The Debye temperature, Poisson's ratio and lattice parameter a of 13 crystals with the rock-salt structure are tabulated below. I obtained them from calculations with LDA, carried out in Quantum ESPRESSO.

| crystal | elastic Debye temperature (K) | Poisson's ratio | a (Å) |
|---|---|---|---|
| LiF | 783 | 0.21 | 3.90 |
| ZnO | 515 | 0.34 | 4.22 |
| NaF | 513 | 0.25 | 4.52 |
| InN | 511 | 0.26 | 4.60 |
| ScAs | 423 | 0.25 | 5.36 |
| TaP | 366 | 0.32 | 4.98 |
| KF | 355 | 0.29 | 5.16 |
| CaSe | 347 | 0.23 | 5.79 |
| LaP | 331 | 0.26 | 5.94 |
| SnS | 299 | 0.27 | 5.69 |
| BaS | 260 | 0.27 | 6.29 |
| PbS | 236 | 0.28 | 5.84 |
| AgBr | 159 | 0.41 | 5.59 |

The data show an inverse link between Debye temperature and lattice parameter a, although some crystals may not follow it. I find that LaP and AgBr break the tendency. LaP has the higher Debye temperature (331 K to 159 K), while its lattice parameter a, 5.94 Å, is larger than that of AgBr, 5.59 Å. BaS has the largest lattice parameter a in the table, at 6.29 Å, and LiF the smallest lattice parameter a, at 3.90 Å. The series LiF 3.90 Å, NaF 4.52 Å, KF 5.16 Å changes one element down a group of the periodic table, and each step raises the lattice parameter a. Averaged over the 3 crystals that contain sulfur, the lattice parameter a is 5.94 Å, against 5.01 Å for the rest.